## Crystals that contain tantalum: degree of spin polarisation near the Fermi level and maximum atomic spin moment

What follows are the calculated degree of spin polarisation near the Fermi level and maximum atomic spin moment of 12 crystals that contain tantalum. The method was PBE, and the program was CP2K. The atomic positions and cells come from an earlier relaxation with PBEsol. No calculation was needed for the mean atomic mass. The chemical formula fixes it.

| crystal | structure | mean atomic mass (u) | degree of spin polarisation (%) | max. spin moment of an atom (μB) |
|---|---|---|---|---|
| TaVO4 | Cmmm | 49.3 | 91.39 | 1.94 |
| Ta2Cr3CN4 | Amm2 | 58.6 | 6.50 | 0.57 |
| TaRuSn2O6 | Fm-3m | 61.5 | 68.45 | 0.76 |
| TaCrC2 | R-3m | 64.2 | 29.27 | 2.18 |
| TaCrN2 | I4mm | 65.2 | 17.07 | 2.38 |
| TaCr2AlSe6 | R3 | 78.6 | 2.63 | 3.16 |
| TaMn2Al | Heusler | 79.5 | 98.64 | 1.26 |
| TaVCo2 | P4/mmm | 87.4 | 52.12 | 0.48 |
| TaVSe5 | I4mm | 89.5 | 24.08 | 0.88 |
| TaCo2 | cubic Laves | 99.6 | 23.78 | 0.36 |
| TaMnSi2Pb2 | C2/m | 117.7 | 26.06 | 4.15 |
| TaCo4Ir2W | Amm2 | 123.1 | 12.28 | 0.68 |

For this set of crystals, the mean atomic mass does not track the degree of spin polarisation near the Fermi level. Crystals that contain chromium number 4 here. They have a mean degree of spin polarisation near the Fermi level of 13.87 %, while the others have one of 49.60 %.